# Calculated values of distance to the site's neighbours and change in volume per atom for point defects in crystals that contain arsenic

The following table holds the distance to the site's neighbours and change in volume per atom of 6 point defects in crystals that contain arsenic. Each value was obtained from a PBE calculation in CP2K 2026.2.

\begin{tabular}{lrrrr}
\hline
crystal & crystal structure & defect & mean distance to neighbours (Å) & change in volume (\%) \\
\hline
GaIn4As5 & Imm2 & 10\% Sn & 2.825 & 2.4 \\
K2NiAs2 & C2/c & Pd-doped, cell of 30 atoms & 2.548 & 1.3 \\
Zn2Sn2AsP3 & C2 & 8.33\% S, −1\% biaxial strain in the (010) plane & 2.538 & 0.9 \\
BAs & zinc blende & Ge-doped, cell of 32 atoms & 2.095 & 0.0 \\
TaNb3As2P2 & Pmm2 & 25\% Si & 2.596 & -0.5 \\
GaAs & wurtzite & 12.5\% C & 2.070 & -7.6 \\
\hline
\end{tabular}

The change in volume per atom and the distance to the site's neighbours mostly rise together in this table. Zn2Sn2AsP3 with 8.33% S and TaNb3As2P2 with 25% Si form an exception. The change in volume per atom of Zn2Sn2AsP3 with 8.33% S (0.9 %) is larger than that of TaNb3As2P2 with 25% Si (-0.5 %). Even so, the distance to the site's neighbours of Zn2Sn2AsP3 with 8.33% S (2.538 Å) is smaller than that of TaNb3As2P2 with 25% Si (2.596 Å).